**A table of crystals that contain hafnium and their densities of states near the Fermi level**

We calculated the densities of states near the Fermi level for 12 crystals that contain hafnium with PBE in CP2K, and the results are listed below. The crystal structures themselves come from an earlier relaxation with PBEsol, a separate method. The mean atomic mass in the table is not a result of the calculations. It follows directly from the chemical formula.

```
crystal    structure  mean atomic mass (u)  DOS within 0.2 eV of the Fermi level (states/eV per atom)
Hf2In3Au3       Amm2                 161.5                                                      0.486
Hf4CN          I-4m2                 123.3                                                      0.382
Hf4CN           Cmmm                 123.3                                                      0.466
Hf2InC      P6_3/mmc                 121.0                                                      0.242
Hf5VC4         P-3m1                  99.1                                                      0.305
HfTaVC2          R3m                  86.9                                                      0.390
Hf3P2S3        P-62m                  86.7                                                      0.144
HfAg2PbO4      P-3m1                  83.2                                                      0.417
ZrHf2C3        P-3m1                  80.7                                                      0.140
HfNi2Si2      I4/mmm                  70.4                                                      0.519
K2HfPbO4       P-3m1                  66.0                                                      0.725
ZrHfMo2C4       C2/m                  63.7                                                      0.320
```

If you compare the density of states near the Fermi level with the mean atomic mass, no clear pattern shows up in this table. Of all the crystals in the table, K2HfPbO4 has the highest density of states near the Fermi level, 0.725 states/eV per atom, and ZrHf2C3 has the lowest, 0.140 states/eV per atom.